Calculated mean nearest-neighbour distance and surface energy of films with (010) faces

UPET calculations with PET-OMat-S gave the mean nearest-neighbour distance and surface energy of the 16 films with (010) faces in the table.

\begin{tabular}{lrrrr}
\hline
crystal & crystal structure & film & mean nearest-neighbour distance (Å) & surface energy (J/m²) \\
\hline
Si2GeN4(010) & P2\_1/m & 7.4 Å & 1.7129 & 2.412 \\
ZrTiO4(010) & P2\_1/m & 3.6 Å & 1.8795 & 0.464 \\
InAlN2(010) & Cm & 6.6 Å & 1.9164 & 1.530 \\
GeSnO4(010) & Cmmm & 9.8 Å & 1.9571 & 1.021 \\
Si7C(010) & Cm & 3.6 Å & 2.0478 & 0.993 \\
Sr2CN2Cl2(010) & C2/m & 6.3 Å & 2.0865 & 0.426 \\
BaNiF4(010) & Cmc2\_1 & 14.4 Å & 2.1158 & 0.302 \\
TiNb2N3(010) & Cmcm & 22.9 Å & 2.1736 & 1.783 \\
Al2Ga3P5(010) & Cm & 3.8 Å & 2.3085 & 0.639 \\
NiSi(010) & Pmmn & 9.8 Å & 2.3206 & 1.656 \\
NiPdSi2(010) & Pmn2\_1 & 16.1 Å & 2.3539 & 1.446 \\
Co2Ge(010) & Pnma & 7.6 Å & 2.3845 & 1.818 \\
AlGa3As3P(010) & Cm & 9.9 Å & 2.4198 & 0.630 \\
MoAs2(010) & C2/m & 6.6 Å & 2.5604 & 1.296 \\
Ga(010) & Cmce & 15.3 Å & 2.6012 & 0.702 \\
TiAl4W(010) & Amm2 & 5.8 Å & 2.7075 & 1.699 \\
\hline
\end{tabular}

Here the surface energy gives no clear indication of the mean nearest-neighbour distance. The mean nearest-neighbour distance is largest for TiAl4W(010) (2.7075 Å) and smallest for Si2GeN4(010) (1.7129 Å).